The table below lists the ionisation energy and band gap of 12 films that contain nitrogen, and every value in it was calculated with HSE06@PBE in GPAW 26.7.0. For these calculations we started from crystal structures that had been relaxed with PBE.

```
crystal         crystal structure                    film  ionisation energy (eV)  band gap (eV)
Si2N2O(110)                Cmc2_1                  18.9 Å                     7.7            5.2
Al5GaN6(10-10)               P31m                  14.1 Å                     6.8            4.2
GaAl3N4(11-20)               P3m1                   6.3 Å                     6.7            3.7
GaN(110)              zinc blende                   4.8 Å                     6.4            2.3
Al2Ga3N5(110)                   –  8 Å, Al at the surface                     6.3            2.7
ZnSiN2(11-20)                R-3m                   8.5 Å                     6.2            2.5
CsCSN(100)                      –   8 Å, S at the surface                     6.2            5.0
AlIn2N3(100)               Cmc2_1                  10.3 Å                     6.0            1.8
AlB2N3(010)                    Cm                   7.9 Å                     6.0            3.6
GaInN2(010)                Pmc2_1                  11.8 Å                     5.9            1.3
YInB2N4(010)                   Cm                   7.2 Å                     5.0            2.2
GeSnN2(010)                  Ima2                  11.7 Å                     4.8            1.3
```

The band gap and the ionisation energy generally go up together here: where the band gap is larger, the ionisation energy is usually higher too. The comparison of AlB2N3(010) with GaN(110) goes against the trend. Although AlB2N3(010) has the larger band gap of the two, 3.6 eV rather than 2.3 eV, its ionisation energy is lower: 6.0 eV against 6.4 eV. The tendency also fails for CsCSN(100) compared with GaAl3N4(11-20). Here CsCSN(100) is the crystal with the larger band gap (5.0 eV versus 3.7 eV), and still its ionisation energy is lower, since it comes to 6.2 eV, whereas GaAl3N4(11-20) has 6.7 eV. The mean band gap is 1.8 eV for the 3 crystals that contain indium and 3.4 eV for the crystals that remain.